Below are calculated values of the minimum optical phonon frequency, band gap and maximum zone-centre phonon frequency without LO shift for 6 crystals of two elements. The method is r2SCAN+SOC, and the program is the unnamed code.

```json
[
  {"crystal": "BN", "structure": "wurtzite", "min. optical phonon at Γ (cm⁻¹)": 487.2, "band gap (eV)": 5.7, "max. phonon at Γ, no LO shift (cm⁻¹)": 1144.86},
  {"crystal": "AlN", "structure": "wurtzite", "min. optical phonon at Γ (cm⁻¹)": 249.5, "band gap (eV)": 4.9, "max. phonon at Γ, no LO shift (cm⁻¹)": 739.62},
  {"crystal": "TaBe2", "structure": "cubic Laves", "min. optical phonon at Γ (cm⁻¹)": 177.8, "band gap (eV)": 0.0, "max. phonon at Γ, no LO shift (cm⁻¹)": 658.72},
  {"crystal": "TaZn2", "structure": "cubic Laves", "min. optical phonon at Γ (cm⁻¹)": 105.0, "band gap (eV)": 0.0, "max. phonon at Γ, no LO shift (cm⁻¹)": 338.29},
  {"crystal": "ZrO2", "structure": "P4_2/nmc", "min. optical phonon at Γ (cm⁻¹)": 102.8, "band gap (eV)": 4.6, "max. phonon at Γ, no LO shift (cm⁻¹)": 647.03},
  {"crystal": "CdSe", "structure": "wurtzite", "min. optical phonon at Γ (cm⁻¹)": 33.9, "band gap (eV)": 1.0, "max. phonon at Γ, no LO shift (cm⁻¹)": 184.02}
]
```

The maximum zone-centre phonon frequency without LO shift is almost equal for TaBe2 (658.72 cm⁻¹) and ZrO2 (647.03 cm⁻¹). The band gap, however, is 0.0 eV for TaBe2 and 4.6 eV for ZrO2. As a tendency, the band gap is larger in crystals whose maximum zone-centre phonon frequency without LO shift is higher. This does not hold for every pair. The tendency fails for TaBe2 and CdSe. Of the two, TaBe2 has the higher maximum zone-centre phonon frequency without LO shift, with 658.72 cm⁻¹ against 184.02 cm⁻¹. But the band gap of TaBe2 is smaller: 0.0 eV against 1.0 eV.